Volume per atom and formation energy for a set of crystals of space group P4mm

Set out below are the volume per atom and formation energy of 17 crystals of space group P4mm. Every value was calculated with SevenNet, using SevenNet-0.

| crystal | volume per atom (Å³) | formation energy (eV/atom) |
|---|---|---|
| TiFeCoPt | 13.3 | -0.45 |
| Ba2SrTi3O9 | 13.2 | -3.15 |
| CaZrO3 | 14.9 | -3.16 |
| TiTaCo9Mo | 11.8 | -0.18 |
| CaZrIn3Sn3 | 25.4 | -0.30 |
| SrZrIn3Sn3 | 26.5 | -0.30 |
| CoNiSiGe | 12.3 | -0.33 |
| SrZrO3 | 14.9 | -3.23 |
| Sr2ZrHfO6 | 14.6 | -3.31 |
| SmB5P | 11.6 | -0.40 |
| Co3Ni3Mo2 | 11.8 | -0.13 |
| KSnO3 | 17.5 | -1.29 |
| HfPbO3 | 14.6 | -2.61 |
| HfTi2MoN4 | 10.3 | -1.37 |
| MgZrO3 | 14.7 | -2.75 |
| TiPbS3 | 24.7 | -0.92 |
| InCuO2 | 13.8 | -0.79 |

The formation energy does not appear to follow the volume per atom in any consistent way here. For the other crystals the mean volume per atom is 14.0 Å³, while for the 3 that contain tin it is 23.1 Å³. Whether each of these crystals can be prepared is not something these calculations can establish, and a number of them exist only in theory.